## Results for films that contain tellurium: ionisation energy, minimum direct gap and electron affinity

VASP calculations at the PBEsol+D3(BJ) level provide the ionisation energy, minimum direct gap and electron affinity listed here for 6 films that contain tellurium. Relaxation of the structures had been done with PBE in advance.

| crystal | crystal structure | film | ionisation energy (eV) | minimum direct gap (eV) | electron affinity (eV) |
|---|---|---|---|---|---|
| Hg5Te3Se2(11-20) | R3m | 9.2 Å | 5.16 | 0.63 | 4.54 |
| MgHg2Te2Se(100) | I-4m2 | 6.9 Å | 5.24 | 0.81 | 4.43 |
| ZnCdTe2(11-20) | R3m | 6.8 Å | 5.32 | 1.52 | 3.80 |
| CdTe(10-10) | wurtzite | 4.0 Å | 5.44 | 1.67 | 3.77 |
| Mg6Te2SeS3(10-10) | P31m | 6.4 Å | 5.89 | 2.60 | 3.29 |
| Ca2TeSe(11-20) | R-3m | 8.7 Å | 4.53 | 1.94 | 2.72 |

In most cases, the crystals whose minimum direct gap is larger have a smaller electron affinity. One exception is Mg6Te2SeS3(10-10): its minimum direct gap is larger than that of Ca2TeSe(11-20) (2.60 eV against 1.94 eV), yet its electron affinity is larger (3.29 eV against 2.72 eV). Minimum direct gap ranges from 0.63 eV for Hg5Te3Se2(11-20) to 2.60 eV for Mg6Te2SeS3(10-10).